This table covers 10 crystals of two elements. It shows minimum optical phonon frequency and density. Each value is a rigid-ion Morse result from LAMMPS.

| crystal | min. optical phonon at Γ (cm⁻¹) | density (g/cm³) |
|---|---|---|
| TiO2 (Pbcn) | 222.1 | 4.2 |
| GeO2 (rutile) | 217.8 | 6.2 |
| Al2O3 (R3m) | 200.3 | 3.9 |
| ZrO2 (Pca2_1) | 183.8 | 6.0 |
| GeO2 (Pa-3) | 175.9 | 6.5 |
| SiO2 (P3_121) | 166.2 | 2.6 |
| SnO2 (Pa-3) | 129.3 | 7.5 |
| ZnO (P4_2/mmc) | 103.4 | 5.8 |
| ZnO (R3m) | 62.8 | 5.8 |
| TiO2 (P6_222) | 25.5 | 2.3 |

At the top of the range is SnO2, with the highest density: 7.5 g/cm³. At the bottom is TiO2 (P6_222), with 2.3 g/cm³. Compare minimum optical phonon frequency with density. No clear pattern emerges in this table.